For 8 crystals of space group P-4m2 I ran rev-vdW-DF2 calculations in VASP to get the band gap and mean nearest-neighbour distance. The values are in the table.

| crystal | band gap (eV) | mean nearest-neighbour distance (Å) |
|---|---|---|
| LuZnTlC2 | 0.00 | 2.3576 |
| ZnFeSe2 | 0.00 | 2.4814 |
| SiGe2Sn | 0.00 | 2.5120 |
| ZnHgSe2 | 0.00 | 2.5337 |
| B2SbAs | 0.82 | 2.1549 |
| TiGeO4 | 1.91 | 1.8608 |
| ScTaO4 | 2.52 | 2.0224 |
| MgZnCl4 | 3.98 | 2.3247 |

As a rough rule, a larger mean nearest-neighbour distance comes with a smaller band gap in these crystals. Compare MgZnCl4 and TiGeO4. The mean nearest-neighbour distance of MgZnCl4 is larger (2.3247 Å against 1.8608 Å), and still its band gap is larger (3.98 eV against 1.91 eV).